Here are elastic constant C33 and volume per atom for 9 crystals of three elements. None of these are measured. They were calculated with PET-OMAD-S in UPET.

| crystal | C33 (GPa) | volume per atom (Å³) |
|---|---|---|
| AlAgAu (R3m) | 194.64 | 16.43 |
| HgBiS2 (P3m1) | 133.86 | 27.31 |
| Zn2SeS (P4/mmm) | 147.39 | 17.09 |
| V6AsN2 (P312) | 309.38 | 12.02 |
| YVO4 (I4_1/amd) | 306.39 | 13.13 |
| Hg2SeS (P3m1) | 85.41 | 27.03 |
| KCuO (I4/mmm) | 59.01 | 19.25 |
| Ga7P3N4 (R3m) | 257.84 | 14.76 |
| Ti3Nb2N5 (R-3m) | 424.73 | 9.78 |

As a rule, a higher elastic constant C33 comes with a smaller volume per atom. The rule is not strict. The tendency does not hold for HgBiS2 and KCuO. The elastic constant C33 is 133.86 GPa for HgBiS2 and 59.01 GPa for KCuO. The volume per atom is 27.31 Å³ for HgBiS2 and 19.25 Å³ for KCuO, so larger for HgBiS2. 3 crystals here contain nitrogen. Their mean elastic constant C33 is 330.65 GPa. For the others, it is 154.45 GPa.